# The volume per atom and density of crystals that contain hafnium from calculation

We start with 14 crystals that contain hafnium. Their volume per atom and density were calculated with PBEsol in VASP, and the table shows the results.

| crystal | structure | volume per atom (Å³) | density (g/cm³) |
|---|---|---|---|
| HfO2 | Fd-3m | 29.719 | 3.920 |
| Zr2HfSe6 | Immm | 22.525 | 6.838 |
| ScHfAg2 | P4/mmm | 19.083 | 9.554 |
| Sc2HfNbAg4 | Pmm2 | 18.289 | 8.998 |
| Ba3SrHf2O8 | Amm2 | 15.969 | 7.313 |
| SrHfSnPbO6 | P4/mmm | 13.640 | 8.376 |
| CaHfTiPbO6 | Pm | 13.008 | 7.271 |
| Mg2HfTiO6 | I4mm | 12.980 | 4.746 |
| Sr2HfRuO6 | I4/m | 12.675 | 7.216 |
| ZrHf2C3 | P-3m1 | 12.384 | 10.822 |
| LiLaHfTiO6 | F-43m | 12.342 | 6.299 |
| HfTi2MoO8 | Pmmm | 11.124 | 6.197 |
| Hf2Mo3C5 | R-3m | 10.865 | 10.773 |
| Zr2HfNbO8 | P-4m2 | 10.813 | 7.446 |

The density and the volume per atom seem to vary independently in this set of crystals, with no clear pattern linking them. Every density in this report comes from the mean atomic mass divided by the volume per atom. With the mass in u and the volume in Å³, the factor 1.6605 turns this into g/cm³. The volume per atom is largest for HfO2 (29.719 Å³) and smallest for Zr2HfNbO8 (10.813 Å³).